## Calculated formation energy, density, mean nearest-neighbour distance and band gap of crystals of space group P2/c

We calculate the formation energy, density, mean nearest-neighbour distance and band gap of 16 crystals of space group P2/c with r2SCAN in VASP 6.6.1, and the table below gives the results.

```
crystal,formation energy (eV/atom),density (g/cm³),mean nearest-neighbour distance (Å),band gap (eV)
HfTiO,-1.928,9.8,2.197,0.0
SiGeSn2,0.192,5.0,2.573,0.0
SrCaSi4,-0.397,3.1,2.586,0.0
TaInO4,-2.657,8.2,1.967,4.2
NbAlO4,-3.139,5.1,1.890,3.7
TaBi2SbO8,-1.796,7.4,1.952,2.9
ZrHfSi4,-0.499,6.5,2.632,0.0
TiMoGe4,-0.201,7.7,2.587,0.0
Na3BiO4,-1.568,5.5,2.189,1.6
TaVBi2O8,-2.209,7.1,1.880,2.9
ZnWO4,-2.148,7.9,1.878,3.2
ZrTiSi4,-0.492,4.5,2.567,0.0
GaInAg2O4,-1.343,7.2,2.052,0.8
SrCaN,-0.801,2.9,2.470,0.0
AlAgMo2O8,-2.158,5.5,1.850,1.9
TaFeO4,-2.518,7.6,1.937,1.4
```

Of all entries, ZrHfSi4 shows the largest mean nearest-neighbour distance (2.632 Å) and AlAgMo2O8 the smallest mean nearest-neighbour distance (1.850 Å). Crystals with a larger mean nearest-neighbour distance mostly have a higher formation energy as well. TaInO4 and ZnWO4 go against this tendency: TaInO4 has the larger mean nearest-neighbour distance (1.967 Å against 1.878 Å), yet its formation energy is lower, -2.657 eV/atom against -2.148 eV/atom.